Calculated effective hole mass and band gap of crystals of space group Amm2 that contain oxygen

The table lists effective hole mass and band gap for 7 crystals of space group Amm2 that contain oxygen, calculated with PBE in VASP. The crystal structures were relaxed beforehand with PBEsol.

```
crystal,hole mass (mₑ),band gap (eV)
MgZnCd2O4,0.31,0.456
MgZn2CdO4,0.52,0.763
NbSn2SbO6,0.58,1.200
NbGe2SbO6,0.69,1.661
SrTi2PbO6,0.64,1.683
BaSrHf2O6,0.90,2.892
CaZr2PbO6,0.72,3.300
```

Band gap ranges from 0.456 eV for MgZnCd2O4 to 3.300 eV for CaZr2PbO6. The effective hole mass and the band gap tend to rise together: a larger effective hole mass mostly comes with a larger band gap. The trend fails for NbGe2SbO6 against SrTi2PbO6. Effective hole mass: 0.69 mₑ and 0.64 mₑ. Band gap: 1.661 eV and 1.683 eV. So NbGe2SbO6 has the larger effective hole mass, yet its band gap is smaller.